This table covers 10 point defects in crystals that contain niobium. The change in volume per atom, distance to the site's neighbours and density of states near the Fermi level shown for each were computed with r2SCAN, and the runs were done in the unnamed plane-wave code.

\begin{tabular}{lrrrrr}
\hline
crystal & crystal structure & defect & change in volume (\%) & mean distance to neighbours (Å) & DOS within 0.4 eV of the Fermi level (states/eV per atom) \\
\hline
NbRu3 & P4/mmm & Cu-doped, −1.6\% biaxial strain in the (001) plane, cell of 32 atoms & -0.271 & 2.71 & 0.979 \\
TiNbAl6 & C2/m & Ga-doped, cell of 24 atoms & -0.211 & 2.82 & 0.300 \\
ZrNbN2 & P-6m2 & C-doped, cell of 36 atoms & 0.337 & 2.25 & 0.379 \\
NbSiC2 & P3m1 & Sc-doped, cell of 32 atoms & 0.615 & 2.14 & 0.297 \\
Ba2Nb5O9 & P4/mmm & F-doped, cell of 32 atoms & 0.624 & 2.23 & 0.232 \\
TiTaNb2N4 & P3m1 & Zr-doped, cell of 32 atoms & 0.806 & 2.24 & 0.306 \\
NbAl3 & I4/mmm & Sn-doped, cell of 36 atoms & 1.313 & 2.88 & 0.152 \\
Hf2TaNbC4 & C2/m & 12.5\% Y & 1.419 & 2.39 & 0.270 \\
NbCr2 & cubic Laves & Ti-doped, cell of 24 atoms & 1.423 & 2.52 & 0.821 \\
Nb4N3 & I4/mmm & P-doped, cell of 35 atoms & 3.191 & 2.38 & 0.414 \\
\hline
\end{tabular}

In this table there is no clear relation between the density of states near the Fermi level and the change in volume per atom. The change in volume per atom spans from −0.271 % for Cu-doped NbRu3 to 3.191 % for P-doped Nb4N3.